10 films with (10-10) faces, each with its work function, surface energy and mean nearest-neighbour distance. The numbers come from my PBEsol calculations in GPAW.

| crystal | crystal structure | film | work function (eV) | surface energy (J/m²) | mean nearest-neighbour distance (Å) |
|---|---|---|---|---|---|
| V2C(10-10) | CdI2 type | 7.5 Å | 3.32 | 3.6 | 1.980 |
| Nb2CN(10-10) | R-3m | 4.5 Å | 4.26 | 3.1 | 2.023 |
| RhB(10-10) | NiAs type | 5.8 Å | 4.49 | 2.7 | 2.050 |
| TaMoN2(10-10) | P-3m1 | 9.9 Å | 4.31 | 2.3 | 2.129 |
| Co2Cu(10-10) | P-3m1 | 8.5 Å | 4.60 | 2.6 | 2.386 |
| Cu(10-10) | hcp | 10.9 Å | 4.79 | 1.7 | 2.491 |
| CrFeTe2(10-10) | P-3m1 | 10.4 Å | 4.61 | 0.8 | 2.570 |
| AlAg(10-10) | R-3m | 6.7 Å | 4.34 | 1.0 | 2.660 |
| MnBi(10-10) | NiAs type | 7.3 Å | 4.44 | 0.8 | 2.741 |
| Zr(10-10) | hcp | 13.8 Å | 3.89 | 1.8 | 3.097 |

Crystals with a higher surface energy mostly have a smaller mean nearest-neighbour distance. Compare Zr(10-10) and CrFeTe2(10-10). The surface energy of Zr(10-10) is higher (1.8 J/m² against 0.8 J/m²), but its mean nearest-neighbour distance, 3.097 Å, is larger than that of CrFeTe2(10-10), 2.570 Å.